We report the band gaps of 10 crystals that contain bismuth, calculated at the DD-RSH-CAM level with VASP 6.6.1. The calculations employ structures relaxed in advance with r2SCAN. Values of the mean atomic mass are derived from the formula rather than from the calculations.

```
crystal        structure  band gap (eV)  mean atomic mass (u)
Ba2Na4SrCaBi4       C2/m           0.46                110.85
Ba2SrCaLi4Bi4       C2/m           0.76                105.50
LiBiTe2             R-3m           1.48                117.78
CsBiTe2             R-3m           1.56                149.27
CdBiO3                R3           2.31                 73.88
BiO2                C2/c           2.87                 80.33
Cd2BiSbO6             R3           3.64                 65.16
Li2TaBiO6             R3           3.76                 49.98
AlBiO3               R3c           4.80                 56.79
LaAl2BiO6         P4/mmm           4.94                 49.78
```

On the whole, the data show an inverse tendency, with a smaller band gap mostly found alongside a higher mean atomic mass. One exception is CsBiTe2 relative to Ba2Na4SrCaBi4. The mean atomic mass is 149.27 u for CsBiTe2 and 110.85 u for Ba2Na4SrCaBi4, but the band gap of CsBiTe2, 1.56 eV, is larger than the 0.46 eV of Ba2Na4SrCaBi4.

Averaged over the 6 crystals that contain oxygen, the band gap is 3.72 eV. For the other crystals the mean is 1.06 eV. Of the crystals considered, LaAl2BiO6 has the largest band gap, at 4.94 eV, whereas Ba2Na4SrCaBi4 has the smallest, at 0.46 eV.